Crystals that contain aluminium: computed density of states near the Fermi level and bulk modulus

We calculated density of states near the Fermi level and bulk modulus for 11 crystals that contain aluminium with PBEsol in the unnamed plane-wave code, and the results are collected in the table below.

\begin{tabular}{lrrr}
\hline
crystal & structure & DOS within 0.2 eV of the Fermi level (states/eV per atom) & bulk modulus (GPa) \\
\hline
MnAlNiIr & Pmmm & 0.42 & 206 \\
Al2PN & R-3m & 0.20 & 151 \\
AlRuWC & P-6m2 & 0.50 & 260 \\
Al2CuPt & P3m1 & 0.35 & 137 \\
AlInSbN & R3m & 0.23 & 71 \\
Ta3AlC & Pm-3m & 1.31 & 220 \\
TaAl2Rh & P4/mmm & 0.52 & 182 \\
Al3Ag & P4/mmm & 0.31 & 93 \\
ZrAl2W3C2 & P3m1 & 0.39 & 198 \\
AlCu & P4/mmm & 0.30 & 125 \\
AlNi & CsCl type & 0.41 & 173 \\
\hline
\end{tabular}

Ta3AlC comes out on top for density of states near the Fermi level with 1.31 states/eV per atom, while Al2PN sits at the bottom with 0.20 states/eV per atom. Sorting by bulk modulus mostly sorts by density of states near the Fermi level as well: crystals with a higher bulk modulus generally show a higher density of states near the Fermi level. Al2PN and Al3Ag are a case where it does not hold. Al2PN has 151 GPa for bulk modulus and Al3Ag has 93 GPa, yet the density of states near the Fermi level of Al2PN is lower, at 0.20 states/eV per atom against 0.31 states/eV per atom. The same kind of exception shows up for MnAlNiIr and TaAl2Rh. Although MnAlNiIr has the higher bulk modulus of the two (206 GPa vs. 182 GPa), its density of states near the Fermi level of 0.42 states/eV per atom is lower than the 0.52 states/eV per atom of TaAl2Rh. The 3 crystals that contain carbon have a mean density of states near the Fermi level of 0.73 states/eV per atom, against 0.34 states/eV per atom for the rest.